The values in the table were obtained from HSEsol calculations in VASP and cover the minimum direct gaps of 10 crystals of space group Pm. The calculations started from crystal structures that had been relaxed with r2SCAN. The mean atomic mass in the table was not a result of the calculations but followed from the formula of each crystal.

| crystal | minimum direct gap (eV) | mean atomic mass (u) |
|---|---|---|
| ScAl3B4N8 | 3.625 | 17.6 |
| ScAl3Ga4N8 | 3.961 | 32.3 |
| YAl2GaN4 | 3.861 | 33.6 |
| ZnAl2SnN4 | 2.050 | 36.8 |
| Si7Sn | 0.555 | 39.4 |
| ScAl3In4N8 | 2.071 | 43.6 |
| AlGa2InPN3 | 0.573 | 44.3 |
| ZnGa2SnN4 | 1.436 | 47.4 |
| ZrWO5 | 2.104 | 50.7 |
| ZnIn2SnN4 | 0.518 | 58.7 |

A higher mean atomic mass tended to go with a smaller minimum direct gap in this set. The tendency did not hold for ZrWO5 and Si7Sn. Although the mean atomic mass of ZrWO5 was higher (50.7 u, compared with 39.4 u), its minimum direct gap came out larger (2.104 eV, compared with 0.555 eV). We compared the 3 crystals that contain scandium with the rest: their mean minimum direct gap was 3.219 eV, compared with 1.585 eV for the others.

Whether all of these crystals can be made was not settled by these calculations. Some of them exist only on paper.